None of the values in this table are measured. The formation energy, density and mean nearest-neighbour distance of these 10 crystals that contain carbon come from PET-OMat-S calculations carried out in UPET 0.3.1. One column is not a result of the calculations at all: the mean atomic mass is given by the formula.

\begin{tabular}{lrrrrr}
\hline
crystal & structure & formation energy (eV/atom) & density (g/cm³) & mean atomic mass (u) & mean nearest-neighbour distance (Å) \\
\hline
Fe3HgC & Pm-3m & 0.1921 & 10.7 & 76.03 & 2.110 \\
Hf3Ti2CN4 & R3m & -1.6300 & 10.5 & 69.92 & 2.213 \\
Zr2Hf3C4N & Cm & -1.1835 & 10.3 & 78.00 & 2.306 \\
Zr3Hf3C2N2 & Pm & -1.1624 & 9.7 & 86.12 & 2.265 \\
La3V3Tl2C2 & P-4m2 & 0.1004 & 7.7 & 100.23 & 2.464 \\
ErScC4 & Pmmm & 0.0786 & 7.3 & 43.38 & 1.884 \\
Si3Ge8C & Pm & 0.2010 & 4.6 & 56.44 & 2.294 \\
Si6GeSn2C3 & Cm & 0.3525 & 4.0 & 42.88 & 2.085 \\
SiC & Pm & 0.4143 & 3.0 & 20.05 & 1.803 \\
ScAl3C3 & P-6m2 & 0.2025 & 2.8 & 23.13 & 2.022 \\
\hline
\end{tabular}

In most cases, going to a crystal with a higher formation energy brings a lower density. The tendency does not hold everywhere. Take Fe3HgC and Zr3Hf3C2N2: Fe3HgC has the higher formation energy, 0.1921 eV/atom against -1.1624 eV/atom, but its density of 10.7 g/cm³ is higher than the 9.7 g/cm³ of Zr3Hf3C2N2.

The highest formation energy in the table belongs to SiC, at 0.4143 eV/atom, and the lowest to Hf3Ti2CN4, at -1.6300 eV/atom. The mean formation energy is -1.3253 eV/atom for the 3 crystals that contain nitrogen and 0.2202 eV/atom for all the others. These results do not tell us whether each crystal can be made. Some of them exist only as calculations.